**Comparing substitution energy and change in volume per atom across platinum-doped crystals**

I calculated the substitution energy and change in volume per atom of 10 platinum-doped crystals with SevenNet-l3i5. The program used was SevenNet 0.13.0. The results are collected in the table.

```
crystal	crystal structure	defect	substitution energy (eV)	change in volume (%)
Al3Pd2	P-3m1	Pt-doped, cell of 30 atoms	-0.6	-0.03
VIr3	Cu3Au type	Pt-doped, cell of 32 atoms	0.0	0.16
InCuSe2	I-42d	Pt-doped, cell of 32 atoms	1.0	0.97
CoSi2	fluorite	Pt-doped, cell of 24 atoms	0.8	1.64
HfNi2Si2	I4/mmm	Pt-doped, cell of 25 atoms	-0.1	1.82
CoNi4Ru3	P2/m	Pt-doped, cell of 32 atoms	0.3	1.94
TaCo2	cubic Laves	Pt-doped, cell of 24 atoms	-0.3	2.03
Mg3Ni20B6	Fm-3m	Pt-doped, cell of 29 atoms	-0.3	2.09
Co2NiS4	spinel	Pt-doped, cell of 28 atoms	0.2	2.23
CoNiSi4	R-3m	Pt-doped, cell of 24 atoms	-0.1	2.50
```

Knowing the change in volume per atom of a crystal in this table does not help much to guess its substitution energy. The substitution energy ranges from -0.6 eV for Pt-doped Al3Pd2 to 1.0 eV for Pt-doped InCuSe2. All defects here carry no charge. The energies refer to atoms exchanged with the pure elements.